Surface energy, density of states near the Fermi level and work function in films that contain platinum

What follows is a table of 15 films that contain platinum. For each, the surface energy, density of states near the Fermi level and work function come from calculations with PBEsol, carried out in GPAW.

```
crystal          crystal structure    film  surface energy (J/m²)  DOS within 0.2 eV of the Fermi level (states/eV per atom)  work function (eV)
MnPtSb(110)           half-Heusler  10.9 Å                  1.241                                                      0.366                 4.6
Al3Ni2Pt(010)                 Cmmm   6.2 Å                  1.803                                                      0.428                 4.8
Co2PtSi6(001)                 Immm  22.8 Å                  1.974                                                      0.335                 5.0
Al2CdPt(10-10)               P-3m1  10.7 Å                  0.992                                                      0.370                 4.1
BaZnGaPt(11-20)                R3m   6.6 Å                  0.808                                                      0.512                 2.9
PdPtSi(100)                   C2/m   6.5 Å                  1.320                                                      0.268                 4.7
Pt2Si(101)                  I4/mmm   9.8 Å                  1.507                                                      0.283                 5.0
Zr4ZnPt(100)                  C2/m   5.4 Å                  2.169                                                      1.454                 3.7
CoPtSiGe(001)                 P2_1  11.0 Å                  1.096                                                      0.432                 5.2
CrPtTe2(11-20)               P-3m1   8.4 Å                  0.531                                                      0.711                 4.6
Pt4Ru(001)                    Immm   6.9 Å                  2.111                                                      1.097                 4.8
PtS2(001)                     Pnnm   9.2 Å                  0.612                                                      0.517                 5.0
TiAl3NiPt(010)                Amm2   5.8 Å                  1.846                                                      0.620                 4.5
AlPt3(101)                  I4/mcm   4.5 Å                  1.944                                                      0.884                 5.3
PtSn(11-20)              NiAs type   8.2 Å                  1.260                                                      0.605                 4.6
```

No crystal here exceeds Zr4ZnPt(100) in density of states near the Fermi level, which reaches 1.454 states/eV per atom, and none falls below PdPtSi(100), at 0.268 states/eV per atom. Among these crystals, no consistent link between the density of states near the Fermi level and the surface energy stands out.

Al3Ni2Pt(010) and CoPtSiGe(001) are a near match in density of states near the Fermi level (0.428 states/eV per atom and 0.432 states/eV per atom) but not in surface energy, which is 1.803 J/m² for Al3Ni2Pt(010) and 1.096 J/m² for CoPtSiGe(001). If we separate the 4 crystals that contain silicon from the rest, the mean density of states near the Fermi level comes to 0.330 states/eV per atom for that group and 0.688 states/eV per atom for the others.